# Results for films that contain strontium: ionisation energy, band gap and electron affinity

Using VASP at the r2SCAN level, we obtain the ionisation energy, band gap and electron affinity of 8 films that contain strontium, listed in the table. Before these calculations, we relax the crystal structures with PBEsol.

| crystal | crystal structure | film | ionisation energy (eV) | band gap (eV) | electron affinity (eV) |
|---|---|---|---|---|---|
| Sr2ZnWO6(010) | P2_1/c | 8.4 Å | 6.1 | 2.6 | 3.5 |
| SrS(001) | rock salt | 12.0 Å | 4.7 | 2.9 | 1.9 |
| SrO(110) | rock salt | 3.6 Å | 3.3 | 2.3 | 1.0 |
| SrCa4S5(11-20) | R-3m | 6.1 Å | 4.1 | 1.9 | 2.2 |
| SrZn2SbAs(11-20) | P3m1 | 6.5 Å | 4.0 | 0.9 | 3.1 |
| BaSrCl4(101) | P4/mmm | 16.3 Å | 7.4 | 5.7 | 1.7 |
| SrHfO3(100) | I4/mcm | 5.7 Å | 5.5 | 4.2 | 1.3 |
| Sr2Ca2H7Br(010) | – | 14 Å, Br at the surface | 6.1 | 3.6 | 2.5 |

In most cases a larger band gap comes with a higher ionisation energy. A comparison of SrHfO3(100) and Sr2ZnWO6(010) runs against this tendency. SrHfO3(100) has the larger band gap of the two (4.2 eV against 2.6 eV), while its ionisation energy (5.5 eV) is lower than that of Sr2ZnWO6(010) (6.1 eV). The largest value of the ionisation energy belongs to BaSrCl4(101) (7.4 eV) and the smallest to SrO(110) (3.3 eV).